# Overview of the calculated gap between filled and empty levels and outward shift of the neighbours of sulfur vacancies

Listed below are the gap between filled and empty levels and outward shift of the neighbours of 7 sulfur vacancies, as calculated with PBE+D3(BJ) using VASP 6.6.1.

```
crystal     crystal structure                                      defect  gap between filled and empty levels (eV)  mean outward shift of neighbours (Å)
Mo2TeS3                  P3m1   S vacancy (site 1 of 3), cell of 23 atoms                                      0.05                                 −0.03
CrWSe2S2                 P3m1   S vacancy (next to 3 W), cell of 23 atoms                                      0.13                                 −0.05
TiSnS4                  P-3m1  S vacancy (next to 3 Sn), cell of 23 atoms                                      0.30                                 −0.04
W2MoTeS5                   Cm   S vacancy (site 1 of 5), cell of 26 atoms                                      0.31                                 −0.02
W3MoS8                  P-6m2   S vacancy (site 1 of 4), cell of 47 atoms                                      0.40                                 −0.05
Ga3InSe2S2               P3m1  S vacancy (next to 3 In), cell of 31 atoms                                      0.48                                 −0.23
NbS2Cl2                  C2/m   S vacancy (site 2 of 2), cell of 29 atoms                                      1.27                                 −0.86
```

The gap between filled and empty levels ranges from 0.05 eV for the S vacancy in Mo2TeS3 to 1.27 eV for the S vacancy in NbS2Cl2. In general, a larger outward shift of the neighbours is accompanied by a smaller gap between filled and empty levels. Counter to this tendency, the gap between filled and empty levels of the S vacancy in W2MoTeS5 (0.31 eV) is larger than that of the S vacancy in CrWSe2S2 (0.13 eV), even though the outward shift of the neighbours of the S vacancy in W2MoTeS5 is larger (−0.02 Å vs −0.05 Å).